This table covers 14 crystals that contain germanium. For each crystal it gives the effective electron mass, formation energy and band gap. The values come from calculations with rev-vdW-DF2 in VASP.

<table>
<tr><th>crystal</th><th>electron mass (mₑ)</th><th>formation energy (eV/atom)</th><th>band gap (eV)</th></tr>
<tr><td>MgHf2GeO6 (R3)</td><td>1.832</td><td>−2.9842</td><td>3.0</td></tr>
<tr><td>BeGeF4 (Pnma)</td><td>1.035</td><td>−2.7412</td><td>5.3</td></tr>
<tr><td>Ge2O3 (Cmcm)</td><td>0.829</td><td>−1.4828</td><td>2.3</td></tr>
<tr><td>Ge3SO6 (Cmcm)</td><td>0.667</td><td>−1.3044</td><td>2.8</td></tr>
<tr><td>Ge2SbAsS5 (P3m1)</td><td>0.594</td><td>−0.3061</td><td>0.5</td></tr>
<tr><td>GeSnCl4 (C2/m)</td><td>0.563</td><td>−1.0141</td><td>2.3</td></tr>
<tr><td>BaGeI2F2 (R-3m)</td><td>0.516</td><td>−1.7343</td><td>1.6</td></tr>
<tr><td>GeSn3O4 (P2_1)</td><td>0.394</td><td>−1.3271</td><td>1.5</td></tr>
<tr><td>GeO (Cmce)</td><td>0.387</td><td>−1.1633</td><td>1.8</td></tr>
<tr><td>Ge6Sn2SeS7 (Cm)</td><td>0.244</td><td>−0.4226</td><td>0.9</td></tr>
<tr><td>Ge4Se3S (Cm)</td><td>0.240</td><td>−0.2859</td><td>0.7</td></tr>
<tr><td>Ge7SnTe2Se5S (Pm)</td><td>0.226</td><td>−0.2284</td><td>0.5</td></tr>
<tr><td>Ge4TeSe3 (P4mm)</td><td>0.201</td><td>−0.1972</td><td>0.4</td></tr>
<tr><td>GeBi2Sb2I2 (R-3m)</td><td>0.095</td><td>−0.2315</td><td>0.3</td></tr>
</table>

The largest effective electron mass in the table belongs to MgHf2GeO6, at 1.832 mₑ. The smallest belongs to GeBi2Sb2I2, at 0.095 mₑ. As a rule, a larger effective electron mass goes with a larger band gap in this table. An exception is Ge2SbAsS5. Its effective electron mass of 0.594 mₑ is larger than the 0.387 mₑ of GeO. Its band gap of 0.5 eV is smaller than the 1.8 eV of GeO. 4 crystals in the table contain selenium. Their mean effective electron mass is 0.228 mₑ. The mean for the others is 0.691 mₑ.